## Values of formation energy and volume per atom in a set of crystals that contain arsenic

For 9 crystals that contain arsenic, the formation energy and volume per atom were calculated with PET-OMat-S using UPET, and the results are collected below. Mean atomic masses follow directly from the formulas and are not calculation results.

| crystal | structure | formation energy (eV/atom) | volume per atom (Å³) | mean atomic mass (u) |
|---|---|---|---|---|
| SrZrPd2As2 | R3m | -0.81 | 22.5 | 90.25 |
| LiZnAs | half-Heusler | -0.52 | 17.7 | 49.08 |
| NaSc3HgAs4 | P-43m | -0.52 | 27.7 | 73.13 |
| Li2FeCoAs2 | P-4m2 | -0.48 | 14.5 | 46.42 |
| Al5Ga2InAs6P2 | Pm | -0.43 | 23.5 | 56.29 |
| Al2SbAs | Pmc2_1 | -0.29 | 26.7 | 62.66 |
| Cs3As | Fm-3m | -0.21 | 45.7 | 118.41 |
| GaIn5SbAs4P | Pm | -0.19 | 29.2 | 91.35 |
| FeAs | zinc blende | 0.32 | 18.2 | 65.38 |

Crystals with a larger volume per atom tend to have a higher mean atomic mass as well. Al5Ga2InAs6P2 runs against this trend: its volume per atom is larger than that of FeAs (23.5 Å³ against 18.2 Å³), yet its mean atomic mass is lower (56.29 u against 65.38 u).

The comparison of Al2SbAs with SrZrPd2As2 also runs against the tendency. Al2SbAs has a larger volume per atom, 26.7 Å³ compared with 22.5 Å³, while its mean atomic mass, 62.66 u, is lower than that of SrZrPd2As2, 90.25 u. Of all entries, Cs3As has the largest volume per atom, at 45.7 Å³, and Li2FeCoAs2 the smallest volume per atom, at 14.5 Å³.

Calculations of this kind do not show whether all of these crystals can be made. Some of them exist only on paper.